With PBEsol in VASP, the change in volume per atom, distance to the site's neighbours and density of states near the Fermi level were calculated for 14 point defects in crystals that contain beryllium, and the table collects the results.

| crystal | crystal structure | defect | change in volume (%) | mean distance to neighbours (Å) | DOS within 0.4 eV of the Fermi level (states/eV per atom) |
|---|---|---|---|---|---|
| BeCu3O4 | P3m1 | 25% N | 2.8 | 1.87 | 0.608 |
| BeGeAsP | R3m | 14.3% S | -0.6 | 2.20 | 0.125 |
| Be4NiSi | F-43m | Ge-doped, cell of 24 atoms | 6.7 | 2.20 | 0.265 |
| HfBe2 | P6/mmm | Li-doped, cell of 36 atoms | 1.1 | 2.25 | 0.599 |
| BeGeAs2 | R3m | Ga-doped, cell of 28 atoms | -0.1 | 2.44 | 0.129 |
| TiBeNi2 | P4/mmm | 12.5% W | 0.0 | 2.60 | 0.635 |
| Be2Si2As3P | Pm | Sb-doped, cell of 32 atoms | 2.4 | 2.62 | 0.115 |
| ZrBeB | P-6m2 | Sc-doped, cell of 24 atoms | 0.1 | 2.63 | 0.458 |
| Ta3BeGa | Cmmm | Al-doped, cell of 30 atoms | 0.2 | 2.66 | 0.521 |
| HfTi3Be4Si4 | P2/m | Ta-doped, cell of 24 atoms | 0.2 | 2.67 | 0.263 |
| TiVBe4 | F-43m | 25% Zr | 2.7 | 2.69 | 0.629 |
| TiBe12 | I4/mmm | Mg-doped, cell of 52 atoms | 1.0 | 2.71 | 0.191 |
| BeAu | P2_13 | 12.5% In | 2.9 | 2.73 | 0.184 |
| YTaBe2Si2 | P-3m1 | Lu-doped, cell of 24 atoms | -0.8 | 2.93 | 0.211 |

At the extremes of change in volume per atom stand Ge-doped Be4NiSi with 6.7 % and Lu-doped YTaBe2Si2 with -0.8 %. The values of density of states near the Fermi level and change in volume per atom in the table appear unrelated. Nearly equal in density of states near the Fermi level (0.265 states/eV per atom and 0.263 states/eV per atom), Ge-doped Be4NiSi and Ta-doped HfTi3Be4Si4 differ clearly in change in volume per atom (6.7 % and 0.2 %).